## Formation energy, band gap and effective hole mass for a set of crystals of space group Cm

The table below lists the formation energy, band gap and effective hole mass of 13 crystals of space group Cm, calculated with r2SCAN in VASP 6.6.1.

\begin{tabular}{lrrr}
\hline
crystal & formation energy (eV/atom) & band gap (eV) & hole mass (mₑ) \\
\hline
ZnCd4SeS4 & -0.8068 & 1.42 & 0.38 \\
Cd6Te3SeS2 & -0.6475 & 0.94 & 0.28 \\
Al2InB3As6 & -0.0191 & 0.41 & 0.19 \\
SiGe8Sn & 0.0314 & 0.30 & 0.05 \\
Al2In4SbP5 & -0.3795 & 0.52 & 0.21 \\
GaB5Sb2As4 & 0.1346 & 0.49 & 0.24 \\
Ga4In2AsP5 & -0.4372 & 1.29 & 0.20 \\
AlGa3InAsP4 & -0.5086 & 1.77 & 0.25 \\
AlGa2In2AsP4 & -0.4739 & 1.54 & 0.24 \\
AlGaInP3 & -0.5346 & 1.83 & 0.29 \\
Zn4Cd2Te2SeS3 & -0.6988 & 0.77 & 0.30 \\
AlGa2In3Sb6 & -0.2157 & 0.30 & 0.07 \\
CdHg3Pb2Te4Se2 & -0.3437 & 0.83 & 0.57 \\
\hline
\end{tabular}

The formation energy ranges from -0.8068 eV/atom for ZnCd4SeS4 to 0.1346 eV/atom for GaB5Sb2As4. The formation energy and the band gap tend to move in opposite directions in this table, although not every pair of crystals follows the pattern. AlGa2In2AsP4 and Zn4Cd2Te2SeS3 go against this tendency. The formation energy is -0.4739 eV/atom for AlGa2In2AsP4 and -0.6988 eV/atom for Zn4Cd2Te2SeS3, so it is higher for AlGa2In2AsP4, but the band gap of AlGa2In2AsP4 is larger: 1.54 eV compared with 0.77 eV. Among the crystals in the table, 3 contain sulfur. Their mean formation energy is -0.7177 eV/atom, compared with -0.2746 eV/atom for all others.